Calculations with r2SCAN in the unnamed code gave the maximum zone-centre phonon frequency without LO shift and formation energy listed here. The table holds 10 crystals of space group I-4 that contain tellurium.

```
crystal     max. phonon at Γ, no LO shift (cm⁻¹)  formation energy (eV/atom)
BeTeO4                                       845                      -1.480
LiAl2AgTe4                                   327                      -0.650
Al2CuAgTe4                                   320                      -0.426
AlGaCu2Te4                                   303                      -0.385
ZnCu2GeTe4                                   214                      -0.231
ZnAg2GeTe4                                   214                      -0.221
ZnAu2GeTe4                                   208                      -0.156
MnGaInTe4                                    205                      -0.494
In2CuAgTe4                                   170                      -0.367
Tl2CuAgTe4                                   160                      -0.170
```

The highest formation energy in the table belongs to ZnAu2GeTe4. The lowest belongs to BeTeO4. Sort the crystals by formation energy. The maximum zone-centre phonon frequency without LO shift then mostly falls along the list. So a higher formation energy tends to go with a lower maximum zone-centre phonon frequency without LO shift.

ZnCu2GeTe4 and MnGaInTe4 are one exception. The formation energy of ZnCu2GeTe4 is higher (-0.231 eV/atom against -0.494 eV/atom). But its maximum zone-centre phonon frequency without LO shift is higher (214 cm⁻¹ against 205 cm⁻¹). Compare also ZnAg2GeTe4 with In2CuAgTe4. The formation energy is higher for ZnAg2GeTe4 (-0.221 eV/atom) than for In2CuAgTe4 (-0.367 eV/atom). The maximum zone-centre phonon frequency without LO shift of ZnAg2GeTe4 (214 cm⁻¹) is nevertheless higher than that of In2CuAgTe4 (170 cm⁻¹). For the 3 crystals that contain germanium, the mean formation energy comes to -0.203 eV/atom. For all other crystals, it comes to -0.567 eV/atom.

Keep in mind that some of these crystals exist only on paper. The calculations do not show which ones can be made.